Overview of formation energy and volume per atom for crystals of space group P4/mmm

The table below gives the formation energy and volume per atom of 12 crystals of space group P4/mmm, all calculated with r2SCAN in the unnamed plane-wave code.

```
crystal    formation energy (eV/atom)  volume per atom (Å³)
TiTaN2                          -1.50                 10.10
Hf2CuPt                         -0.59                 17.42
Mg3ZnO4                         -2.61                  9.41
BaAl2SnO6                       -2.44                 10.67
Na2HgSI                         -0.98                 30.44
AlIn                             0.20                 21.27
MgZrAl2O6                       -2.94                  9.49
In2TeSe                         -0.45                 27.83
Ca2TiNbO6                       -3.20                 12.15
ZrTi2VN4                        -1.68                 10.09
CdPbSeS                         -0.59                 25.05
Li2MgAg                         -0.12                 17.69
```

Na2HgSI has the largest volume per atom in the table, at 30.44 Å³, and Mg3ZnO4 the smallest, at 9.41 Å³. Broadly, the higher the formation energy, the larger the volume per atom, though the rule is not strict. There are exceptions, such as Li2MgAg compared with Na2HgSI. The formation energy is higher for Li2MgAg, at -0.12 eV/atom rather than -0.98 eV/atom, and yet the volume per atom is smaller, at 17.69 Å³ rather than 30.44 Å³. ZrTi2VN4 is another exception: its formation energy is higher than that of Ca2TiNbO6 (-1.68 eV/atom against -3.20 eV/atom), yet its volume per atom is smaller (10.09 Å³ against 12.15 Å³).